Below are the gap between filled and empty levels and maximum atomic spin moment for 11 point defects in crystals that contain indium. All values are my own calculations, done with r2SCAN in VASP 6.6.1.

| crystal | crystal structure | defect | gap between filled and empty levels (eV) | max. spin moment of an atom (μB) |
|---|---|---|---|---|
| InBi2SbTe4S2 | – | Mg-doped, sheet, cell of 20 atoms | 0.00 | 0.10 |
| ScAl2InS6 | R3 | Hg-doped, cell of 40 atoms | 0.00 | 0.11 |
| GaInCu2O4 | C2/m | Cu vacancy, cell of 31 atoms | 0.00 | 0.16 |
| GaInS2 | – | In vacancy, sheet, cell of 35 atoms | 0.14 | 0.21 |
| Mg2InPN4 | Pmn2_1 | Ge-doped, cell of 64 atoms | 0.23 | 0.23 |
| Ga3InN4 | P6_3mc | N interstitial, cell of 49 atoms | 0.56 | 0.35 |
| MgGaInO4 | R3m | Mg-on-Ga antisite, cell of 28 atoms | 0.24 | 0.51 |
| InAgS2 | I-42d | Pt-doped, cell of 32 atoms | 0.16 | 0.53 |
| Al4GaInN6 | Cm | Al vacancy (site 3 of 4), cell of 23 atoms | 0.30 | 0.54 |
| Sc2GaInN4 | P3m1 | Sc vacancy (site 2 of 2), cell of 31 atoms | 0.44 | 0.56 |
| NbInO4 | P2/c | W-doped, cell of 24 atoms | 0.26 | 0.67 |

Mean gap between filled and empty levels: 0.38 eV for the 4 crystals that contain nitrogen, 0.11 eV for the others. Sorting by gap between filled and empty levels roughly sorts by maximum atomic spin moment too, since larger gaps between filled and empty levels tend to come with larger maximum atomic spin moments. I note the N interstitial in Ga3InN4 against W-doped NbInO4 as an exception: the gap between filled and empty levels is 0.56 eV vs. 0.26 eV, so the gap between filled and empty levels of the N interstitial in Ga3InN4 is larger, while its maximum atomic spin moment, 0.35 μB, is smaller than the 0.67 μB I get for W-doped NbInO4.